### Formation energy, volume per atom and density in crystals of space group R3m

Calculations with rev-vdW-DF2 in VASP give the formation energy, volume per atom and density shown here. The set holds 12 crystals of space group R3m. The formula fixes the mean atomic mass. It is not an output of the calculations.

| crystal | formation energy (eV/atom) | mean atomic mass (u) | volume per atom (Å³) | density (g/cm³) |
|---|---|---|---|---|
| Pb3AsPO8 | −1.72 | 65.81 | 14.15 | 7.72 |
| Ge3SnSe3S | −0.32 | 75.70 | 23.42 | 5.37 |
| GePbSbAs | 0.11 | 119.13 | 28.09 | 7.04 |
| NiSO | −0.49 | 35.58 | 13.24 | 4.46 |
| GeSn6C7 | 1.00 | 62.07 | 15.87 | 6.49 |
| TaPb3PO8 | −2.05 | 73.96 | 15.04 | 8.16 |
| PbBiSbSe4 | −0.36 | 121.97 | 28.52 | 7.10 |
| SrSiS3 | −0.75 | 42.38 | 20.81 | 3.38 |
| SrPbPI | −1.09 | 113.17 | 33.03 | 5.69 |
| Sc2Ge3S6 | −1.10 | 45.47 | 21.03 | 3.59 |
| Ga2AsBr | −0.33 | 73.57 | 28.27 | 4.32 |
| GaAgO2 | −1.06 | 52.40 | 13.57 | 6.41 |

Compare the two ends. SrPbPI shows the largest volume per atom, 33.03 Å³. NiSO shows the smallest volume per atom, 13.24 Å³. Look at mean atomic mass and volume per atom side by side. A higher mean atomic mass usually comes with a larger volume per atom. One exception is Pb3AsPO8 compared with SrSiS3. The mean atomic mass of Pb3AsPO8 is higher (65.81 u against 42.38 u). Its volume per atom, 14.15 Å³, is still smaller than the 20.81 Å³ of SrSiS3.